# Calculated elastic constant C11 and shear modulus of crystals that contain sodium

I've put the elastic constant C11 and shear modulus of 12 crystals that contain sodium into the table below. The figures come from PET-MAD-S 1.6 calculations run in UPET 0.3.1.

| crystal | structure | C11 (GPa) | shear modulus (GPa) |
|---|---|---|---|
| Na3SiH7 | P4/mbm | 37.00 | 13.57 |
| NaCuSi | P6_3/mmc | 108.73 | 16.79 |
| KNaGa3 | I4/mmm | 81.18 | 19.31 |
| Cs2NaScCl6 | Fm-3m | 47.95 | 15.11 |
| Na2VBiO6 | R3 | 183.96 | 36.83 |
| K2Na3Br5 | I4/mmm | 32.45 | 10.94 |
| NaIn2TlC2 | P-6m2 | 132.56 | 22.11 |
| NaCuICl | P4/mmm | 85.68 | 15.01 |
| NaBr | rock salt | 47.62 | 13.64 |
| NaMoS3 | cubic perovskite | 180.43 | 20.47 |
| NaAgBr2 | P3m1 | 48.26 | 12.06 |
| Cs2NaI3 | P-3m1 | 14.24 | 4.82 |

Broadly, the higher the elastic constant C11, the higher the shear modulus, though the rule is not strict. NaAgBr2 has a higher elastic constant C11 than NaBr (48.26 GPa against 47.62 GPa), but its shear modulus, 12.06 GPa, is lower than that of NaBr, 13.64 GPa.

Na2VBiO6 has the highest shear modulus in the table, at 36.83 GPa, and Cs2NaI3 the lowest, at 4.82 GPa. With an elastic constant C11 of 183.96 GPa, Na2VBiO6 is very close to NaMoS3 at 180.43 GPa. Their shear modulus is another matter, at 36.83 GPa and 20.47 GPa respectively.